# Effective hole mass and band gap: values for crystals of space group P2

Listed here are 13 crystals of space group P2 with their effective hole mass and band gap. The values were calculated with PBEsol, using Quantum ESPRESSO.

```
crystal,hole mass (mₑ),band gap (eV)
Ga8As5P3,0.1,0.9
CdHgW2O8,1.1,2.2
La2TaNbO8,1.9,3.5
MgZn2CdSe2S2,0.4,1.5
Sc5AlIn2N8,0.7,1.3
YScTaNbO8,2.0,3.7
ZrSiGePbO8,1.3,1.6
ZnPb5SeS5,0.4,0.7
Zr2HfSi3O12,2.4,4.8
YScNb2O8,2.4,3.4
Si2GeSnO8,1.8,2.9
ZnCd5SeS5,0.3,1.0
Y2TaNbO8,1.8,3.6
```

A mean effective hole mass of 1.8 mₑ is found for the 8 crystals that contain oxygen, and one of 0.4 mₑ for the remainder. As a rule, though not without exceptions, the crystals whose band gap is larger also have the larger effective hole mass. Compared with YScNb2O8, Y2TaNbO8 has the larger band gap (3.6 eV against 3.4 eV) and yet the smaller effective hole mass (1.8 mₑ against 2.4 mₑ).